# Calculated shear modulus, refractive index and transverse speed of sound of crystals that contain potassium

The table below lists the shear modulus, refractive index and transverse speed of sound of 18 crystals that contain potassium, as calculated with PBEsol in VASP.

```
crystal           shear modulus (GPa)  long-wavelength refractive index  transverse speed of sound (km/s)
K4Mg4SbP3 (I4mm)                18.70                             2.557                               2.8
K2Y2SO3 (Pm)                    35.75                             2.009                               3.1
K4Li4TeS3 (I4mm)                16.15                             1.995                               2.6
K4Li4SeS3 (I4mm)                18.29                             1.961                               2.8
KI (CsCl type)                   7.25                             1.842                               1.4
K2SnCl6 (Fm-3m)                  7.43                             1.724                               1.6
CsKSnCl6 (F-43m)                 6.54                             1.723                               1.4
RbK3H4 (Pm-3m)                  10.50                             1.696                               2.4
K4H3Br (Pm-3m)                   9.59                             1.660                               2.3
K4BrCl3 (Im-3m)                 11.16                             1.659                               2.1
K2BrClO6 (R3m)                  12.01                             1.632                               2.0
KCl (rock salt)                  9.99                             1.544                               2.2
Cs3KF4 (Pm-3m)                  11.85                             1.524                               1.7
KYF4 (R-3m)                     29.55                             1.496                               2.9
K2MgZnF6 (Fm-3m)                41.06                             1.489                               3.4
CsKGeF6 (P3m1)                   8.85                             1.449                               1.5
KHF2 (I4/mcm)                   14.94                             1.392                               2.5
K2AlF5 (P4/mmm)                 15.84                             1.368                               2.5
```

The highest shear modulus in the table belongs to K2MgZnF6 (41.06 GPa). The lowest belongs to CsKSnCl6 (6.54 GPa). In general, crystals with a higher shear modulus also have a higher transverse speed of sound, although the relation is not strict. One exception is Cs3KF4, compared with K4H3Br. Although the shear modulus of Cs3KF4 is higher (11.85 GPa against 9.59 GPa), its transverse speed of sound (1.7 km/s) is lower than that of K4H3Br (2.3 km/s). The results for K2BrClO6 and RbK3H4 do not follow the tendency either. K2BrClO6 shows the higher shear modulus of the two (12.01 GPa compared with 10.50 GPa), whereas its transverse speed of sound, at 2.0 km/s, is lower than the value of 2.4 km/s obtained for RbK3H4.